Change in volume per atom and substitution energy of point defects in crystals that contain cadmium from calculation

This table gives the change in volume per atom and substitution energy of 12 point defects in crystals that contain cadmium. Every value was computed with r2SCAN using the unnamed plane-wave code.

```
crystal       crystal structure                      defect  change in volume (%)  substitution energy (eV)
CdTe                   wurtzite  Si-doped, cell of 36 atoms                  -1.5                       3.7
Cd3Hg3Te4Se2                 Cm  Au-doped, cell of 24 atoms                  -1.5                       0.7
Mg3Zn2CdO6                 P31m  Li-doped, cell of 36 atoms                  -0.9                       1.2
CdSe                  rock salt  Ag-doped, cell of 32 atoms                  -0.5                       1.5
Cd3TeSe2                   P3m1   S-doped, cell of 54 atoms                  -0.4                       0.0
CaCdBiF                  P4/nmm  Sn-doped, cell of 32 atoms                  -0.4                       0.2
Cd3Pd                Cu3Au type  Fe-doped, cell of 32 atoms                   0.0                       2.0
MgZn3Cd2O6                   Cm  In-doped, cell of 36 atoms                   0.3                      -0.7
Cd5HgS6                    P3m1  As-doped, cell of 36 atoms                   0.6                       2.6
CdS                   rock salt  Ca-doped, cell of 32 atoms                   0.9                      -3.4
Cd3Se2S                      Cm  Cl-doped, cell of 36 atoms                   1.9                       0.7
BeCd3S4                   P-43m  Bi-doped, cell of 32 atoms                   2.9                       3.6
```

Mean change in volume per atom: 1.6 % for the 4 crystals that contain sulfur, -0.6 % for the others. Sorted by substitution energy, the crystals fall in no recognizable order of change in volume per atom.

All defects are neutral. Their energies refer to atoms exchanged with the pure elements.